Here we look at 12 films with (100) faces. Their ionisation energy, surface energy, band gap and electron affinity were calculated with PBE, using the unnamed code, and are collected in the table.

```json
[
  {"crystal": "GaIn4Sb5(100)", "crystal structure": "I-4m2", "film": "4.6 Å", "ionisation energy (eV)": 4.8, "surface energy (J/m²)": 0.3, "band gap (eV)": 0.8, "electron affinity (eV)": 4.0},
  {"crystal": "AlIn2As2N(100)", "crystal structure": "Imm2", "film": "3.8 Å", "ionisation energy (eV)": 4.9, "surface energy (J/m²)": 0.3, "band gap (eV)": 0.7, "electron affinity (eV)": 4.2},
  {"crystal": "BaLi2GeS4(100)", "crystal structure": "I-42m", "film": "13.4 Å", "ionisation energy (eV)": 6.1, "surface energy (J/m²)": 0.4, "band gap (eV)": 2.2, "electron affinity (eV)": 3.9},
  {"crystal": "Ga3As2P(100)", "crystal structure": "Imm2", "film": "4.0 Å", "ionisation energy (eV)": 5.3, "surface energy (J/m²)": 0.5, "band gap (eV)": 1.7, "electron affinity (eV)": 3.7},
  {"crystal": "TaVO5(100)", "crystal structure": "Pmn2_1", "film": "5.6 Å", "ionisation energy (eV)": 6.4, "surface energy (J/m²)": 0.5, "band gap (eV)": 1.6, "electron affinity (eV)": 4.8},
  {"crystal": "LaClO(100)", "crystal structure": "P4/nmm", "film": "10.3 Å", "ionisation energy (eV)": 5.6, "surface energy (J/m²)": 0.6, "band gap (eV)": 4.0, "electron affinity (eV)": 1.6},
  {"crystal": "BaCdPF(100)", "crystal structure": "P4/nmm", "film": "6.6 Å", "ionisation energy (eV)": 3.7, "surface energy (J/m²)": 0.6, "band gap (eV)": 0.9, "electron affinity (eV)": 2.9},
  {"crystal": "Y2ScInN4(100)", "crystal structure": "I4/mmm", "film": "4.8 Å", "ionisation energy (eV)": 3.3, "surface energy (J/m²)": 0.8, "band gap (eV)": 0.4, "electron affinity (eV)": 2.8},
  {"crystal": "Al3AsN2(100)", "crystal structure": "Imm2", "film": "8.2 Å", "ionisation energy (eV)": 5.2, "surface energy (J/m²)": 0.9, "band gap (eV)": 1.5, "electron affinity (eV)": 3.7},
  {"crystal": "Mg4Zn3O7(100)", "crystal structure": "C2/m", "film": "9.5 Å", "ionisation energy (eV)": 4.4, "surface energy (J/m²)": 1.1, "band gap (eV)": 1.6, "electron affinity (eV)": 2.9},
  {"crystal": "ZrHfO4(100)", "crystal structure": "P2_1", "film": "10.2 Å", "ionisation energy (eV)": 7.2, "surface energy (J/m²)": 1.5, "band gap (eV)": 3.5, "electron affinity (eV)": 3.7},
  {"crystal": "YSc4N5(100)", "crystal structure": "C2/m", "film": "18.8 Å", "ionisation energy (eV)": 3.8, "surface energy (J/m²)": 2.8, "band gap (eV)": 0.3, "electron affinity (eV)": 3.5}
]
```

The ionisation energy ranges from 3.3 eV for Y2ScInN4(100) up to 7.2 eV for ZrHfO4(100). On the whole, a higher ionisation energy goes with a larger band gap in this table. A case that runs against it is AlIn2As2N(100), whose ionisation energy of 4.9 eV exceeds the 3.7 eV of BaCdPF(100), while its band gap of 0.7 eV is smaller than the value for BaCdPF(100), 0.9 eV. The 4 crystals that contain oxygen have a mean ionisation energy of 5.9 eV. The others have a mean of 4.6 eV.